The table lists minimum optical phonon frequency, volume per atom and maximum zone-centre phonon frequency without LO shift for 6 crystals of three elements. All values were calculated with r2SCAN in VASP.

```
crystal	min. optical phonon at Γ (cm⁻¹)	volume per atom (Å³)	max. phonon at Γ, no LO shift (cm⁻¹)
InAlN2 (R3m)	146.72	12.92	736
ZrBeSi (P6_3/mmc)	183.22	14.53	676
Mg2SeS (P4/mmm)	106.32	18.97	260
Be4Te3Se (P-4m2)	79.70	21.29	552
Si6GeSn (R3m)	98.48	21.99	482
Ga2SbAs3 (P3m1)	17.65	26.56	277
```

- Ga2SbAs3 has the largest volume per atom in the table, 26.56 Å³. InAlN2 has the smallest volume per atom, 12.92 Å³.
- Crystals with a larger volume per atom mostly have a lower minimum optical phonon frequency.
- This does not hold for ZrBeSi and InAlN2. ZrBeSi has the larger volume per atom of the two, 14.53 Å³ against 12.92 Å³. Its minimum optical phonon frequency of 183.22 cm⁻¹ is higher than the 146.72 cm⁻¹ of InAlN2.